## Outward shift of the neighbours, defect formation energy and maximum shift of a host atom of point defects in crystals that contain germanium, calculated values

Here are the outward shift of the neighbours, defect formation energy and maximum shift of a host atom of 13 point defects in crystals that contain germanium. None of these values is taken from experiment: each comes from my own PET-OMAD-S calculation in UPET.

| crystal | crystal structure | defect | mean outward shift of neighbours (Å) | defect formation energy (eV) | max. shift of a host atom (Å) |
|---|---|---|---|---|---|
| PdPtGe | P-62m | Pt-on-Ge antisite (next to 3 Pd and 6 Pt), cell of 27 atoms | 0.08 | 2.6 | 0.116 |
| ZrTiSi2Ge2 | F222 | Zr-on-Ti antisite, cell of 36 atoms | 0.05 | -0.3 | 0.067 |
| Nb3Ge | Pm-3n | Nb vacancy, cell of 31 atoms | 0.00 | 2.0 | 0.112 |
| W3Si4Ge2 | Fmm2 | W vacancy (next to 4 Ge and 6 Si), cell of 26 atoms | -0.02 | 2.7 | 0.128 |
| SiGe2 | P3m1 | Si-on-Ge antisite (next to 3 Ge and 1 Si), +4.5% biaxial strain in the (0001) plane, cell of 24 atoms | -0.04 | -0.1 | 0.038 |
| Si2Ge | P3m1 | Si-on-Ge antisite (site 2 of 4), cell of 36 atoms | -0.04 | 0.0 | 0.039 |
| Ti2SiGe | C2/m | Ti vacancy, cell of 31 atoms | -0.06 | 1.7 | 0.164 |
| Ge2TeSe | Cm | Se-on-Te antisite (site 1 of 3), cell of 36 atoms | -0.07 | -0.3 | 0.135 |
| Ge3Sn3N8 | Imm2 | Ge-on-Sn antisite (4-fold site), cell of 28 atoms | -0.12 | -0.3 | 0.120 |
| LiPd2Ge | Heusler | Pd vacancy, cell of 31 atoms | -0.12 | 1.0 | 0.254 |
| GeSb2Te2Se2 | – | Ge-on-Se antisite (next to 3 Sb), sheet, cell of 28 atoms | -0.13 | 1.2 | 0.235 |
| SiGe5 | Imm2 | Si vacancy, +1% biaxial strain in the (001) plane, cell of 29 atoms | -0.38 | 2.2 | 0.458 |
| Ge | P6_3/mmc | Ge vacancy (site 2 of 2), cell of 71 atoms | -0.45 | 1.9 | 0.457 |

The outward shift of the neighbours ranges from -0.45 Å for the Ge vacancy in Ge up to 0.08 Å for the Pt-on-Ge antisite in PdPtGe. Crystals with a larger maximum shift of a host atom mostly have a smaller outward shift of the neighbours. Not every pair follows this. For the Pt-on-Ge antisite in PdPtGe the maximum shift of a host atom is 0.116 Å and for the Si-on-Ge antisite in SiGe2 it is 0.038 Å, so the Pt-on-Ge antisite in PdPtGe has the larger maximum shift of a host atom, yet the outward shift of the neighbours of the Pt-on-Ge antisite in PdPtGe, 0.08 Å, is larger than that of the Si-on-Ge antisite in SiGe2, -0.04 Å.